Crystals of three elements: calculated Grüneisen parameter, elastic constant C33 and estimated Vickers hardness

I calculated Grüneisen parameter, elastic constant C33 and estimated Vickers hardness for 8 crystals of three elements with PBEsol, using VASP 6.6.1. The results are collected in the table below.

| crystal | structure | Grüneisen parameter at 300 K | C33 (GPa) | estimated Vickers hardness (GPa) |
|---|---|---|---|---|
| GaIn2Sb3 | P3m1 | 0.668 | 86.4 | 3.44 |
| In3As2P | I-4m2 | 0.609 | 82.7 | 4.22 |
| In4AsP3 | P-4m2 | 0.610 | 90.0 | 4.67 |
| InBAs2 | P-4m2 | 0.753 | 155.0 | 6.51 |
| Al4AsP3 | R3m | 0.500 | 159.8 | 6.66 |
| Al2InN3 | P3m1 | 0.762 | 380.5 | 12.87 |
| InB3P4 | I-42m | 0.703 | 227.3 | 14.18 |
| B2PN | P-4m2 | 0.952 | 504.8 | 32.42 |

I find the largest Grüneisen parameter for B2PN (0.952) and the smallest for Al4AsP3 (0.500). Crystals with a larger Grüneisen parameter mostly have a higher elastic constant C33 as well. This does not hold for GaIn2Sb3 and Al4AsP3. Although GaIn2Sb3 has the larger Grüneisen parameter (0.668 against 0.500), its elastic constant C33 of 86.4 GPa is lower than that of Al4AsP3, 159.8 GPa. The mean Grüneisen parameter is 0.803 for the 3 crystals that contain boron and 0.630 for those that do not.